## Point defects in crystals that contain molybdenum and their density of states near the Fermi level, change in volume per atom and distance to the site's neighbours

Calculations with PBEsol in the unnamed code provide the density of states near the Fermi level, change in volume per atom and distance to the site's neighbours of 12 point defects in crystals that contain molybdenum, which are given in the table below.

```
crystal    crystal structure                      defect  DOS within 0.4 eV of the Fermi level (states/eV per atom)  change in volume (%)  mean distance to neighbours (Å)
W3Mo2                 I4/mmm  Cr-doped, cell of 25 atoms                                                      0.547                -0.921                            2.687
Al10WMo                 P312  Si-doped, cell of 48 atoms                                                      0.203                -0.371                            2.765
Al5Mo                   R-3c   V-doped, cell of 48 atoms                                                      0.251                -0.181                            2.754
W2MoSi5Ge                 Cm  Al-doped, cell of 36 atoms                                                      0.164                -0.077                            2.637
MoN                   P6_3mc  Zn-doped, cell of 48 atoms                                                      0.416                -0.060                            2.162
Mo                       bcc                     6.25% W                                                      0.642                -0.057                            2.713
TiMoN2                  C2/m   W-doped, cell of 32 atoms                                                      0.355                 0.085                            2.124
MoSnO4                I4_1md   W-doped, cell of 24 atoms                                                      0.316                 0.710                            1.969
Mo3Ge                  Pm-3n  Sb-doped, cell of 32 atoms                                                      0.513                 1.234                            2.805
ReMoTe2S2               Imm2                      25% Sb                                                      0.485                 1.833                            2.672
MoP2                  Cmc2_1                      25% Ag                                                      0.327                 5.264                            2.677
W6MoN7                 P-6m2                    14.3% Cl                                                      0.481                 8.988                            2.677
```

Mo with 6.25% W shows the highest density of states near the Fermi level in the table (0.642 states/eV per atom), while the lowest belongs to Al-doped W2MoSi5Ge (0.164 states/eV per atom). For this set, the change in volume per atom and the density of states near the Fermi level appear to be unrelated.